### Lattice parameter c, longitudinal speed of sound and formation energy of crystals of the WC type

Below are lattice parameter c, longitudinal speed of sound and formation energy of 9 crystals of the WC type. All values were calculated with PET-OMAD-S in UPET 0.3.1.

| crystal | c (Å) | longitudinal speed of sound (km/s) | formation energy (eV/atom) |
|---|---|---|---|
| AuPt | 4.7993 | 3.783 | 0.05 |
| InP | 3.4226 | 4.192 | 0.14 |
| GaP | 3.1559 | 4.768 | 0.07 |
| ZrTe | 3.8575 | 4.886 | −0.99 |
| WN | 2.8809 | 5.655 | −0.30 |
| NbAs | 3.4920 | 5.736 | −0.74 |
| TaN | 2.8694 | 6.178 | −1.36 |
| NbP | 3.3525 | 6.844 | −1.09 |
| TiS | 3.1841 | 7.889 | −1.66 |

The highest formation energy belongs to InP (0.14 eV/atom), the lowest to TiS (−1.66 eV/atom). Where the longitudinal speed of sound is higher, the formation energy is usually lower. An exception: InP has a higher longitudinal speed of sound than AuPt (4.192 km/s against 3.783 km/s), while its formation energy is higher (0.14 eV/atom against 0.05 eV/atom).